We report the Debye temperature and electronic permittivity of 14 crystals of four elements. All values were computed with PBE in VASP 6.6.1.

| crystal | structure | elastic Debye temperature (K) | electronic relative permittivity |
|---|---|---|---|
| Sc2AlGaN4 | Cm | 762 | 8.751 |
| Na2TaNbO6 | Fm-3m | 630 | 5.678 |
| LiLaSn2O6 | Fm-3m | 513 | 4.586 |
| Li2TaNbO6 | Pmm2 | 503 | 4.513 |
| Y2AsPO8 | I-4m2 | 501 | 3.429 |
| ScAlIn2N4 | P-42m | 459 | 6.708 |
| RbMg2AgF6 | P4/mmm | 401 | 2.410 |
| ZrSnPb2O6 | Cm | 360 | 5.800 |
| Zn6BeCdS8 | P-42m | 348 | 5.886 |
| ZnBeCdS3 | P3m1 | 328 | 5.824 |
| Cs2TaNbO6 | Pmm2 | 287 | 3.994 |
| TaSn2BiO6 | R-3 | 285 | 7.650 |
| BaZnNF | P4/nmm | 262 | 5.721 |
| NbCu3Se3S | R3m | 249 | 7.007 |

At 762 K, Sc2AlGaN4 shows the highest Debye temperature of the set. NbCu3Se3S shows the lowest, with 249 K. No systematic dependence of the Debye temperature on the electronic permittivity appears in these data. The mean Debye temperature is 308 K over the 3 crystals that contain sulfur. It is 451 K over the remaining crystals.